For 9 crystals with the rock-salt structure, the minimum direct gaps given here come from PBE+D3(BJ) calculations run in Quantum ESPRESSO. All crystal structures are those relaxed with PBEsol before the present runs. The mean atomic mass is not a calculated result but follows from the formula.

```
crystal,minimum direct gap (eV),mean atomic mass (u)
CsI,4.0,130
BaS,2.2,85
CsCl,5.1,84
AgCl,3.2,72
RbCl,5.1,60
RbH,2.9,43
KCl,5.3,37
NaCl,5.2,29
AlN,5.7,20
```

The minimum direct gap ranges from 2.2 eV for BaS to 5.7 eV for AlN. Where the minimum direct gap is larger, the mean atomic mass is mostly lower. Compare CsCl with RbH: the minimum direct gap is 5.1 eV against 2.9 eV, while the mean atomic mass is 84 u against 43 u, so the mean atomic mass of CsCl is higher despite its larger minimum direct gap. CsCl and NaCl have nearly the same minimum direct gap (5.1 eV and 5.2 eV) but clearly different mean atomic masses (84 u and 29 u). The mean minimum direct gap is 4.8 eV for the 5 crystals that contain chlorine and 3.7 eV for all others. The series NaCl 5.2 eV, KCl 5.3 eV, RbCl 5.1 eV, CsCl 5.1 eV replaces one element by the next in its group, but the minimum direct gap shows no steady direction.